Band gaps in crystals that contain cadmium

Below you find the band gaps of 9 crystals that contain cadmium. None of these values were measured. They were calculated with rSCAN in GPAW. The structures used here were not relaxed with the same method. They were relaxed beforehand with PBEsol. The average atomic mass is given for reference. It follows from the formula of each crystal.

| crystal | band gap (eV) | mean atomic mass (u) |
|---|---|---|
| Be3CdO4 (Pm) | 2.252 | 25.4 |
| MgCdSe2 (I-42d) | 2.116 | 73.7 |
| Li2ZnCdP2 (R3m) | 1.494 | 42.3 |
| Rb2CdPbCl6 (P4/mmm) | 1.394 | 70.3 |
| Cd4SeS3 (P3m1) | 1.257 | 78.1 |
| ZnCd (WC type) | 0.000 | 88.9 |
| LaGaCd (P-6m2) | 0.000 | 107.0 |
| Cd2AsCl (R3m) | 0.000 | 83.8 |
| CdSnAs2 (R-3m) | 0.000 | 95.2 |

There is a tendency in the table. Crystals with a larger band gap generally show a lower mean atomic mass. It holds for most crystals, but not necessarily for all. Not every crystal follows this trend. Compare MgCdSe2 with Li2ZnCdP2. MgCdSe2 has the larger band gap of the two, 2.116 eV against 1.494 eV. Yet its mean atomic mass is higher, 73.7 u against 42.3 u.